Crystals of space group R3m that contain phosphorus: lattice parameter c, Fermi velocity, formation energy and volume per atom

The table lists the lattice parameter c, Fermi velocity, formation energy and volume per atom of 16 crystals of space group R3m that contain phosphorus. We calculate all values with rev-vdW-DF2 in VASP.

```
crystal  c (Å)  mean Fermi velocity (×10⁵ m/s)  formation energy (eV/atom)  volume per atom (Å³)
AgPNCl   24.12                            3.82                       0.248                 15.25
Co2PCl   19.58                            2.40                      −0.181                 16.55
ZnNiPBr  19.58                            3.78                      −0.233                 16.99
ZnFePBr  19.28                            2.13                      −0.115                 17.52
BSbAsP   25.50                           12.44                      −0.010                 18.67
MnInPCl  25.64                            2.80                      −0.401                 20.02
InBSbP   26.93                            8.35                      −0.034                 20.07
MnZnPBr  19.35                            2.65                      −0.282                 20.47
AlCuPBr  20.40                            5.04                      −0.193                 20.75
SiGeAsP  26.47                            9.92                       0.199                 21.14
CdSiP2   19.72                            3.41                       0.017                 22.11
CrPI     18.52                            2.40                       0.021                 22.29
MgSiAsP  20.24                            3.15                      −0.132                 22.70
SiSnAsP  27.33                           10.20                       0.069                 22.70
SiPbAsP  27.57                           10.04                       0.051                 23.47
AlSbAsP  27.20                            8.56                       0.079                 24.39
```

The lattice parameter c and the Fermi velocity mostly rise together: a larger lattice parameter c usually comes with a higher Fermi velocity. Compared with BSbAsP, AlSbAsP goes against the trend. It has a larger lattice parameter c, 27.20 Å instead of 25.50 Å, and still its Fermi velocity of 8.56 ×10⁵ m/s is lower than the 12.44 ×10⁵ m/s of BSbAsP.

The 6 crystals that contain arsenic have a mean Fermi velocity of 9.05 ×10⁵ m/s, while the others average 3.68 ×10⁵ m/s. The Fermi velocity does not move steadily in either direction through the series SiGeAsP 9.92 ×10⁵ m/s, SiSnAsP 10.20 ×10⁵ m/s, SiPbAsP 10.04 ×10⁵ m/s, in which one element moves down its group.